Here we look at 7 films that contain chlorine. For each one, the surface energy and net spin moment per atom were computed with PBEsol, using the unnamed code, and the results are collected in the table.

```json
[
  {"crystal": "Sr2FeClO3(100)", "crystal structure": "P4/nmm", "film": "3.9 Å", "surface energy (J/m²)": 0.693, "net moment per atom (μB)": 0.7},
  {"crystal": "RbFeCl3(10-10)", "crystal structure": "P6_3/mmc", "film": "12.2 Å", "surface energy (J/m²)": 0.077, "net moment per atom (μB)": 0.8},
  {"crystal": "CsCrCl3(010)", "crystal structure": "C2/m", "film": "7.1 Å", "surface energy (J/m²)": 0.151, "net moment per atom (μB)": 0.8},
  {"crystal": "CsCuBrCl2(100)", "crystal structure": "Cmcm", "film": "7.2 Å", "surface energy (J/m²)": 0.150, "net moment per atom (μB)": 0.2},
  {"crystal": "Na2MnCl4(010)", "crystal structure": "Pbam", "film": "5.9 Å", "surface energy (J/m²)": 0.262, "net moment per atom (μB)": 0.7},
  {"crystal": "SmClO(100)", "crystal structure": "P4/nmm", "film": "3.9 Å", "surface energy (J/m²)": 0.419, "net moment per atom (μB)": 1.7},
  {"crystal": "CsNiCl3(11-20)", "crystal structure": "P6_3/mmc", "film": "7.1 Å", "surface energy (J/m²)": 0.172, "net moment per atom (μB)": 0.4}
]
```

It is worth checking whether surface energy and net spin moment per atom are related. In this table they show no clear connection. Splitting the table helps here. Crystals that contain caesium, 3 in all, average 0.158 J/m² in surface energy, and the rest average 0.363 J/m². The highest surface energy belongs to Sr2FeClO3(100) (0.693 J/m²), the lowest to RbFeCl3(10-10) (0.077 J/m²).